We calculated the longitudinal speed of sound, Poisson's ratio and Young's modulus of 7 crystals that contain aluminium with PET-OMAD-S, using UPET 0.3.1. The results are given in the table.

| crystal | structure | longitudinal speed of sound (km/s) | Poisson's ratio | Young's modulus (GPa) |
|---|---|---|---|---|
| AlGaSbAs | R3m | 4.5 | 0.27 | 77 |
| InAlN2 | Pmc2_1 | 6.9 | 0.29 | 198 |
| TiNbAl2W2C2 | P3m1 | 6.0 | 0.23 | 277 |
| AlRh2W | P4/mmm | 5.7 | 0.27 | 328 |
| YSc2Al3N6 | C2/m | 9.2 | 0.21 | 339 |
| Al5GaN6 | C2/m | 10.5 | 0.19 | 471 |
| AlB5N6 | P31m | 14.0 | 0.18 | 631 |

In general, a higher Young's modulus goes with a lower Poisson's ratio, with some exceptions. Compare InAlN2 and AlGaSbAs. The Young's modulus is 198 GPa for InAlN2 and 77 GPa for AlGaSbAs. The Poisson's ratio of InAlN2, 0.29, is nevertheless higher than that of AlGaSbAs, 0.27. AlB5N6 has the highest Young's modulus, at 631 GPa, and AlGaSbAs the lowest, at 77 GPa. The mean Young's modulus is 410 GPa over the 4 crystals that contain nitrogen and 227 GPa over the remaining ones.